# Calculated values of change in volume per atom and distance to the site's neighbours across point defects in crystals that contain gallium

We report the change in volume per atom and distance to the site's neighbours of 15 point defects in crystals that contain gallium. Every value results from a calculation with PBEsol in VASP.

| crystal | crystal structure | defect | change in volume (%) | mean distance to neighbours (Å) |
|---|---|---|---|---|
| Nb6AlGa | Pm-3 | Zn-doped, cell of 32 atoms | −0.066 | 2.87 |
| AlGa3Sb4 | Amm2 | 16.7% Pb | 4.986 | 2.89 |
| ZnGaTlO4 | R3m | Au-doped, cell of 28 atoms | 2.796 | 2.16 |
| Ga2O3 | C2/m | 8.33% Sn | 3.521 | 2.01 |
| AlGaCu2O4 | P-3m1 | 12.5% Mg | 1.332 | 1.93 |
| GaInSb2 | R3m | Cd-doped, −1.5% biaxial strain in the (0001) plane, cell of 28 atoms | 0.676 | 2.76 |
| AlGa3In4N8 | P3m1 | Sn-doped, cell of 48 atoms | 0.286 | 2.07 |
| GaAlN2 | Cm | P-doped, cell of 24 atoms | 5.755 | 2.19 |
| GaInSbAs | Pm | 25% S | −2.230 | 2.54 |
| Ga2Au | antifluorite | Sn-doped, cell of 24 atoms | 1.792 | 2.72 |
| Sc2Ga3InN6 | Pm | Sn-doped, cell of 24 atoms | 3.432 | 2.22 |
| AlGa3O6 | Cm | Sc-doped, cell of 30 atoms | 1.295 | 1.96 |
| AlGa5As4P2 | Pm | 12.5% Ge | 0.056 | 2.42 |
| Ga2InAsP2 | P3m1 | S-doped, cell of 24 atoms | 1.321 | 2.50 |
| GaInO3 | R3c | 25% Zn | 1.309 | 2.09 |

In this set, the change in volume per atom does not follow the distance to the site's neighbours in any evident way. The 5 crystals that contain oxygen have a mean distance to the site's neighbours of 2.03 Å, and the remaining ones a mean distance to the site's neighbours of 2.52 Å. The largest distance to the site's neighbours belongs to AlGa3Sb4 with 16.7% Pb (2.89 Å) and the smallest distance to the site's neighbours to AlGaCu2O4 with 12.5% Mg (1.93 Å). Zn-doped Nb6AlGa and AlGa3Sb4 with 16.7% Pb show that a similar distance to the site's neighbours (2.87 Å, 2.89 Å) does not imply a similar change in volume per atom (−0.066 %, 4.986 %).